Results for crystals of space group P-3c1: maximum atomic spin moment, formation energy and lattice parameter a

With VASP, the maximum atomic spin moment, formation energy and lattice parameter a were computed at the PBE+U level for 13 crystals of space group P-3c1, which are collected in the following table. The mean atomic mass listed in the table follows from the formula of each crystal rather than from the computed results.

```
crystal      mean atomic mass (u)  max. spin moment of an atom (μB)  formation energy (eV/atom)  a (Å)
Ta2Mn2Co2O9                 48.91                              4.61                       -2.37   5.28
Mg2Nb2V2O9                  32.02                              2.59                       -2.86   5.26
Nb2V2Zn2O9                  37.50                              2.58                       -2.48   5.32
Mg2Ta2Mn2O9                 44.29                              4.61                       -2.98   5.28
CsFeW2O8                    57.04                              4.38                       -2.10   5.82
Mn2Ni2Ir2O9                 50.38                              4.26                       -1.38   5.17
Cr2CdSi2O8                  30.81                              2.88                       -2.41   5.16
V4Cu2O9                     31.66                              1.54                       -2.02   5.06
Nb2Mn2Fe2O9                 36.76                              4.60                       -2.27   5.32
Ta2Mn2Fe2O9                 48.50                              4.59                       -2.53   5.36
V2Co4O9                     32.11                              2.67                       -1.78   5.09
V2Zn2Hg2O9                  51.85                              0.00                       -1.59   5.61
Nb2Fe2Cu2O9                 37.91                              4.22                       -2.02   5.23
```

The largest lattice parameter a in the table is found for CsFeW2O8 (5.82 Å), the smallest for V4Cu2O9 (5.06 Å). Crystals with a larger lattice parameter a tend to have a higher mean atomic mass as well.

Against this tendency, the mean atomic mass of Nb2Mn2Fe2O9 (36.76 u) is lower than that of Mn2Ni2Ir2O9 (50.38 u), even though the lattice parameter a of Nb2Mn2Fe2O9 (5.32 Å) is larger than that of Mn2Ni2Ir2O9 (5.17 Å). When the table is divided into the 4 crystals that contain iron and the rest, mean values of the lattice parameter a of 5.43 Å and 5.25 Å are found. Mn2Ni2Ir2O9 and Cr2CdSi2O8 have nearly the same lattice parameter a (5.17 Å and 5.16 Å), but clearly different values of the mean atomic mass (50.38 u and 30.81 u).